Maximum zone-centre phonon frequency without LO shift, lattice parameter a and Fermi velocity for crystals of the CdI2 type

The table lists maximum zone-centre phonon frequency without LO shift, lattice parameter a and Fermi velocity for 6 crystals of the CdI2 type. I calculated all values with r2SCAN+rVV10 in VASP 6.6.1.

\begin{tabular}{lrrr}
\hline
crystal & max. phonon at Γ, no LO shift (cm⁻¹) & a (Å) & mean Fermi velocity (×10⁵ m/s) \\
\hline
NiTe2 & 225 & 3.848 & 5.9 \\
SiTe2 & 328 & 3.788 & 5.2 \\
CuBr2 & 175 & 3.668 & 1.7 \\
TaSe2 & 267 & 3.493 & 5.2 \\
TaS2 & 380 & 3.370 & 5.4 \\
VS2 & 449 & 3.184 & 3.1 \\
\hline
\end{tabular}

Of all entries, NiTe2 has the largest lattice parameter a (3.848 Å) and VS2 the smallest (3.184 Å). The maximum zone-centre phonon frequency without LO shift and the lattice parameter a tend to move in opposite directions here. Compare NiTe2 and CuBr2. The maximum zone-centre phonon frequency without LO shift of NiTe2 is higher (225 cm⁻¹ against 175 cm⁻¹), but its lattice parameter a, 3.848 Å, is larger than that of CuBr2, 3.668 Å.